## Mean nearest-neighbour distance and bulk modulus for crystals of space group Amm2: calculated values

We computed mean nearest-neighbour distance and bulk modulus with PET-OMAD-S in UPET for 9 crystals of space group Amm2, and the table gives the results.

| crystal | mean nearest-neighbour distance (Å) | bulk modulus (GPa) |
|---|---|---|
| Sr3Ca3ZnAu2Hg | 3.14 | 31.59 |
| Sc2Zn2CdPd | 2.71 | 98.99 |
| Si7C | 2.14 | 100.05 |
| ZrHfTi2N2 | 2.13 | 187.71 |
| Nb3CN2 | 2.09 | 270.61 |
| Ti2NbVSi8 | 2.47 | 144.29 |
| NaAgCl2 | 2.62 | 32.60 |
| In7Au4Sb | 2.82 | 70.27 |
| Nb6B3C | 2.19 | 230.07 |

At one end of the mean nearest-neighbour distance range we find Sr3Ca3ZnAu2Hg with 3.14 Å, and at the other end Nb3CN2 with 2.09 Å. For most of these crystals, a higher bulk modulus goes along with a smaller mean nearest-neighbour distance.

The tendency does not hold for Sc2Zn2CdPd compared with NaAgCl2. Although the bulk modulus of Sc2Zn2CdPd is higher, at 98.99 GPa against 32.60 GPa, its mean nearest-neighbour distance of 2.71 Å is larger than the 2.62 Å of NaAgCl2. Sc2Zn2CdPd and Si7C have nearly the same bulk modulus (98.99 GPa and 100.05 GPa), but clearly different mean nearest-neighbour distances: 2.71 Å against 2.14 Å.